The table lists the substitution energy and change in volume per atom of 9 point defects in crystals that contain selenium, calculated with PBE in VASP.

```
crystal     crystal structure                      defect  substitution energy (eV)  change in volume (%)
ZnGeSeC                   R3m  Br-doped, cell of 28 atoms                     0.348                   1.6
Mg2Cd4SeS5               P3m1  In-doped, cell of 36 atoms                     2.357                   1.7
HfSeS                     R3m   P-doped, cell of 24 atoms                     2.186                  -1.2
ZnCd3Se2S2                 Pm  In-doped, cell of 32 atoms                     0.752                   1.1
Mg2Se3C2O3                 C2   N-doped, cell of 30 atoms                     3.304                   0.6
GaCuSe2                 I-42d  Ge-doped, cell of 32 atoms                     1.375                   1.1
SnSe                rock salt  Ag-doped, cell of 32 atoms                     0.692                  -2.0
Zn2HgSeS2                P3m1  Te-doped, cell of 36 atoms                     0.408                   0.7
Ag2Se              P2_12_12_1   P-doped, cell of 24 atoms                     0.983                  -0.7
```

The change in volume per atom ranges from -2.0 % for Ag-doped SnSe to 1.7 % for In-doped Mg2Cd4SeS5. The change in volume per atom does not follow the substitution energy in any clear way for these crystals. For the 3 crystals that contain zinc, the mean change in volume per atom comes to 1.1 %. The remaining crystals have a mean of -0.1 %. The defects are neutral, and their energies are given for atoms exchanged with the pure elements.